Comparing maximum zone-centre phonon frequency without LO shift, effective electron mass, effective hole mass and formation energy in crystals that contain selenium

Each row of the table is one of 9 crystals that contain selenium, and the columns give the maximum zone-centre phonon frequency without LO shift, effective electron mass, effective hole mass and formation energy. These numbers were not measured but calculated, with r2SCAN+D3(BJ)-ATM in the unnamed code.

| crystal | structure | max. phonon at Γ, no LO shift (cm⁻¹) | electron mass (mₑ) | hole mass (mₑ) | formation energy (eV/atom) |
|---|---|---|---|---|---|
| GaInSe2 | R3m | 269 | 0.130 | 0.263 | −0.6454 |
| MoTeSe | R3m | 323 | 0.608 | 1.101 | −0.5049 |
| LiTaSe3 | R3c | 310 | 0.424 | 0.459 | −0.9297 |
| Al3CuP2Se2 | P-4m2 | 459 | 0.408 | 0.665 | −0.7288 |
| Ga3InTeSe3 | P3m1 | 297 | 0.136 | 0.267 | −0.5821 |
| LaAgSeO | P3m1 | 295 | 0.180 | 0.258 | −1.8332 |
| WMoSe2S2 | P-6m2 | 429 | 0.411 | 0.783 | −0.8619 |
| LaLuSe3 | Pnma | 211 | 1.087 | 0.414 | −2.2511 |
| InSe | P6_3/mmc | 228 | 0.120 | 0.236 | −0.6676 |

The maximum zone-centre phonon frequency without LO shift spans a range from 211 cm⁻¹ for LaLuSe3 up to 459 cm⁻¹ for Al3CuP2Se2. These are the lowest and highest values in the table. Comparing any two crystals in the table, the one with the larger effective hole mass will usually have the higher maximum zone-centre phonon frequency without LO shift too. This is a general pattern rather than a rule without exceptions. We can see an exception when we compare LaLuSe3 with LaAgSeO. LaLuSe3 has the larger effective hole mass (0.414 mₑ against 0.258 mₑ), and yet its maximum zone-centre phonon frequency without LO shift of 211 cm⁻¹ is lower than the 295 cm⁻¹ of LaAgSeO. We find another exception in MoTeSe and Al3CuP2Se2. Although the effective hole mass is larger for MoTeSe (1.101 mₑ) than for Al3CuP2Se2 (0.665 mₑ), the maximum zone-centre phonon frequency without LO shift of MoTeSe, 323 cm⁻¹, is lower than that of Al3CuP2Se2, which is 459 cm⁻¹. It is worth keeping in mind that these calculations do not show whether every crystal here can be made. Some are known only on paper.